Crystals that contain lanthanum, with formation energy, density and mean nearest-neighbour distance

Calculated formation energy, density and mean nearest-neighbour distance are tabulated for 14 crystals that contain lanthanum. Calculations were done with SevenNet-l3i5 in SevenNet 0.13.0. The mean atomic mass column is fixed by composition and is not a result of the calculations.

```
crystal     structure  formation energy (eV/atom)  mean atomic mass (u)  density (g/cm³)  mean nearest-neighbour distance (Å)
La6ZnAlC2      P4/mmm                     −0.2053                 94.98              5.6                                2.803
LaCrSb3          Pbcm                     −0.5317                111.24              7.1                                2.912
LaPd5          P6/mmm                     −0.5746                111.83              9.8                                2.781
La2MnCoSi2      P-4m2                     −0.6182                 74.64              6.1                                2.592
LaTi2BiO6         R32                     −2.6317                 53.96              7.2                                2.100
La8SeS7O4          Pm                     −2.6818                 73.93              5.3                                2.589
LaAl2BiO6      P4/nbm                     −2.6826                 49.78              7.5                                2.034
LaScAlBiO6        I-4                     −2.7679                 51.58              7.0                                2.047
Ba2LaTaO6        C2/m                     −3.0996                 69.05              6.9                                2.203
RbLaZr2O6      P4/mmm                     −3.1126                 50.28              5.7                                2.259
LaScAl2O6         R32                     −3.1914                 33.38              5.3                                1.976
LaYSi2O7         C2/c                     −3.1918                 36.00              4.2                                1.768
La3ScO6            R3                     −3.4104                 55.77              5.8                                2.231
La2Zr2O7        Fd-3m                     −3.4696                 52.02              5.9                                2.190
```

A tendency is seen: as the formation energy rises, the mean atomic mass mostly rises with it. Against this trend, the mean atomic mass of LaAl2BiO6 (49.78 u) is lower than that of La3ScO6 (55.77 u), even though the formation energy of LaAl2BiO6 (−2.6826 eV/atom) is higher than that of La3ScO6 (−3.4104 eV/atom). At −0.2053 eV/atom, the formation energy of La6ZnAlC2 is the highest in the table. The lowest is that of La2Zr2O7, at −3.4696 eV/atom.